### Computed maximum shift of a host atom and outward shift of the neighbours across point defects in crystals that contain sulfur

The table lists the maximum shift of a host atom and outward shift of the neighbours of 13 point defects in crystals that contain sulfur, calculated with MACE-MPA-0 in MACE 0.3.16.

```
crystal	crystal structure	defect	max. shift of a host atom (Å)	mean outward shift of neighbours (Å)
Cr2FeS4	spinel	Fe vacancy, cell of 27 atoms	0.068	0.0
Zn2SeS	R3m	Se-on-S antisite, cell of 28 atoms	0.091	0.1
MoSeS	–	Mo-on-Se antisite, sheet, cell of 36 atoms	0.105	0.0
Na5CoSO2	P4/mmm	O vacancy, cell of 35 atoms	0.112	0.0
Zn5Cd3Se4S4	Cm	Zn-on-Cd antisite (site 1 of 3), cell of 32 atoms	0.157	-0.1
NiS2	Pa-3	S vacancy, cell of 23 atoms	0.160	0.1
NbWSe2S2	–	Se vacancy (next to 2 Nb and 1 W), sheet, cell of 35 atoms	0.170	0.1
Cd6TeSe4S	P3m1	Cd vacancy (site 6 of 6), cell of 35 atoms	0.198	-0.1
CdZnS2	Pm	Zn-on-S antisite (site 5 of 6), cell of 24 atoms	0.262	0.1
CsGaS2	C2/c	Cs vacancy, cell of 31 atoms	0.406	0.1
Zn2HgS3	P6_3mc	Hg-on-S antisite (next to 4 Zn), cell of 36 atoms	0.470	0.4
ZnS	P6_3mc	S vacancy (site 3 of 4), cell of 47 atoms	0.582	-0.3
Cd4Hg2Te5S	P3m1	Cd vacancy (site 4 of 4), cell of 35 atoms	1.276	-0.2
```

No clear link between the outward shift of the neighbours and the maximum shift of a host atom appears in these data. At 1.276 Å, the maximum shift of a host atom of the Cd vacancy in Cd4Hg2Te5S is the largest in the set, and at 0.068 Å, that of the Fe vacancy in Cr2FeS4 is the smallest.